The table below lists the maximum shift of a host atom and defect formation energy of 11 indium vacancies, calculated with MACE-MPA-0+D3(BJ) in MACE 0.3.16.

```
crystal,crystal structure,defect,max. shift of a host atom (Å),defect formation energy (eV)
Ga3InSe4,P2_1/m,"In vacancy, cell of 31 atoms",1.381,2.133
InSe,P6_3/mmc,"In vacancy, +1.5% biaxial strain in the (0001) plane, cell of 31 atoms",1.356,2.171
GaInS2,P-6m2,"In vacancy, cell of 31 atoms",1.338,2.753
InTe,R3m,"In vacancy (site 1 of 2), +1.2% biaxial strain in the (0001) plane, cell of 27 atoms",1.293,1.524
TaInO4,P2/c,"In vacancy, cell of 23 atoms",0.382,9.356
AlInP2,R3m,"In vacancy, cell of 27 atoms",0.380,2.838
ZnIn4CdO8,F-43m,"In vacancy, cell of 27 atoms",0.215,8.192
Y2InN3,Immm,"In vacancy, cell of 29 atoms",0.197,3.441
Sc3AlIn2N6,P4mm,"In vacancy (site 2 of 2), cell of 47 atoms",0.166,3.221
InN,wurtzite,"In vacancy, cell of 35 atoms",0.142,4.805
GaInN2,P3m1,"In vacancy, cell of 35 atoms",0.115,4.964
```

Crystals with a higher defect formation energy mostly had a smaller maximum shift of a host atom, though not in every case. The trend did not hold for the In vacancy in TaInO4 and the In vacancy in Sc3AlIn2N6: the In vacancy in TaInO4 had the higher defect formation energy (9.356 eV, against 3.221 eV for the In vacancy in Sc3AlIn2N6), but its maximum shift of a host atom, 0.382 Å, was larger than that of the In vacancy in Sc3AlIn2N6, 0.166 Å. Another case that did not fit was the In vacancy in InSe compared with the In vacancy in InTe. With 2.171 eV, the In vacancy in InSe had the higher defect formation energy of the two (the In vacancy in InTe: 1.524 eV). Its maximum shift of a host atom, however, was larger, with 1.356 Å for the In vacancy in InSe and 1.293 Å for the In vacancy in InTe. Taking only the 4 crystals that contain nitrogen gave a mean maximum shift of a host atom of 0.155 Å. The other crystals averaged 0.906 Å.

Each defect was neutral, and atoms were exchanged with the pure elements in computing its energy.